A look at substitution energy, maximum gap near the Fermi level, distance to the site's neighbours and change in volume per atom in fluorine-doped crystals that contain oxygen

For 8 fluorine-doped crystals that contain oxygen, the substitution energy, maximum gap near the Fermi level, distance to the site's neighbours and change in volume per atom shown below come from calculations with PBE, run in Quantum ESPRESSO.

```
crystal    crystal structure                                                              defect  substitution energy (eV)  max. gap near the Fermi level (eV)  mean distance to neighbours (Å)  change in volume (%)
Ta2Pb2O7               Fd-3m                                           F-doped, cell of 44 atoms                      -0.8                                 2.4                           2.4364                   0.3
TiO2                I4_1/amd  F-doped, +2.4% biaxial strain in the (001) plane, cell of 30 atoms                      -0.6                                 2.1                           2.1543                   0.3
Mg2Zn3O5                 R3m                                           F-doped, cell of 30 atoms                       0.0                                 1.1                           2.2172                   2.1
ZnO                rock salt                                           F-doped, cell of 32 atoms                       0.1                                 0.4                           2.2820                   2.3
MgZnO2                  P3m1                                           F-doped, cell of 36 atoms                       0.3                                 1.5                           2.1871                   1.8
SiPbO3      cubic perovskite                                           F-doped, cell of 40 atoms                       0.6                                 1.1                           2.1143                   2.9
ZrHf2TiO8               Pmm2                                           F-doped, cell of 24 atoms                       0.7                                 3.5                           2.0534                   1.2
La2O3                  P-3m1                                           F-doped, cell of 30 atoms                       0.9                                 3.9                           2.5142                   0.5
```

On average, the change in volume per atom comes to 2.1 % for the 3 crystals that contain zinc, and to 1.0 % for the rest. Where the change in volume per atom is larger, the maximum gap near the Fermi level is mostly smaller. F-doped ZrHf2TiO8 and F-doped TiO2 go against this tendency. F-doped ZrHf2TiO8 has the larger change in volume per atom (1.2 % against 0.3 %), yet its maximum gap near the Fermi level is larger than that of F-doped TiO2: 3.5 eV compared with 2.1 eV. All defects here are neutral, and their energies refer to atoms exchanged with the pure elements.